**Values of density and lattice parameter a across crystals of the Cu3Au type that contain mercury**

For 6 crystals of the Cu3Au type that contain mercury, the density and lattice parameter a were calculated with LDA using Quantum ESPRESSO 7.5 and are given below. The column of mean atomic mass is derived from the formula alone.

```
crystal	density (g/cm³)	mean atomic mass (u)	a (Å)
Ti3Hg	8.7	86.0	4.0312
Ag3Hg	12.9	131.1	4.0712
HgSb3	9.3	141.5	4.6517
CuHg3	15.1	166.3	4.1826
ZrHg3	14.3	173.2	4.3207
HgBi3	12.3	206.9	4.8167
```

A higher mean atomic mass mostly goes with a larger lattice parameter a. CuHg3 departs from this trend: its mean atomic mass of 166.3 u exceeds the 141.5 u of HgSb3, yet its lattice parameter a of 4.1826 Å is smaller than the 4.6517 Å of HgSb3. HgBi3 has the largest lattice parameter a in the table at 4.8167 Å, while Ti3Hg has the smallest at 4.0312 Å.